Band gaps of crystals that contain oxygen

The table lists the band gaps of 10 crystals that contain oxygen, calculated with RPBE in VASP 6.6.1. All crystal structures had been relaxed with another method, r2SCAN, before these runs. Mean atomic mass is fixed by the formula and is not a result of the calculations.

| crystal | band gap (eV) | mean atomic mass (u) |
|---|---|---|
| HfTi2Pb3O9 (Cmmm) | 2.148 | 69.3 |
| LaNbAlPbO6 (F-43m) | 0.000 | 56.2 |
| GeSnCO (P3m1) | 0.000 | 54.8 |
| LiOsO3 (R-3c) | 0.000 | 49.0 |
| Zr2HfTiO8 (Amm2) | 2.787 | 44.7 |
| GeSnO4 (I-4m2) | 1.476 | 42.6 |
| SnSiO4 (C222_1) | 3.264 | 35.1 |
| ZrTiO4 (Pmma) | 2.064 | 33.8 |
| ZrSi3O8 (P3) | 5.254 | 25.3 |
| NaPO3 (R-3c) | 3.774 | 20.4 |

Where the mean atomic mass is higher, the band gap is usually smaller. One exception is HfTi2Pb3O9 compared with LiOsO3: a higher mean atomic mass (69.3 u against 49.0 u), but a larger band gap (2.148 eV against 0.000 eV). Mean band gap: 3.368 eV for the 3 crystals that contain zirconium, 1.523 eV for the others.

The RPBE band gaps should be read as underestimates, since they are usually smaller than measured.